Crystals that contain oxygen compared by minimum direct gap and effective electron mass

GPAW calculations with r2SCAN+D3(BJ) give the minimum direct gap and effective electron mass of the 10 crystals that contain oxygen listed here. All crystal structures had been relaxed with PBEsol prior to these calculations. Mean atomic masses derive from the chemical formulas, not from the calculations.

```
crystal,structure,mean atomic mass (u),minimum direct gap (eV),electron mass (mₑ)
LiAlO2,R-3m,16,7.52,0.5
Na2GeO3,Cmc2_1,28,3.98,0.4
AlGa3O6,Cm,33,3.48,0.3
Li2TeO4,Cmcm,29,2.73,0.6
BaO2,I4/mmm,56,2.62,0.5
RbLaSn2O6,P4/mmm,56,2.61,0.2
MgZnO2,P-6m2,30,2.56,0.3
ZnGeO3,R3c,37,2.23,0.2
Ga3InCd2O8,R-3m,48,1.97,0.2
MgZnCd2O4,P3m1,47,0.48,0.2
```

Extremes of minimum direct gap: LiAlO2 at 7.52 eV and MgZnCd2O4 at 0.48 eV. Minimum direct gap and effective electron mass tend to increase together across the table. Counter to this, the effective electron mass of Na2GeO3 (0.4 mₑ) is smaller than that of Li2TeO4 (0.6 mₑ), although Na2GeO3 has the larger minimum direct gap (3.98 eV against 2.73 eV). AlGa3O6 likewise departs from the trend relative to BaO2, combining a larger minimum direct gap (3.48 eV vs. 2.62 eV) with a smaller effective electron mass (0.3 mₑ vs. 0.5 mₑ). Crystals that contain zinc (3 in total) average 1.76 eV in minimum direct gap, the others 3.56 eV. BaO2 and RbLaSn2O6 match closely in minimum direct gap, at 2.62 eV and 2.61 eV, yet their effective electron masses are 0.5 mₑ and 0.2 mₑ.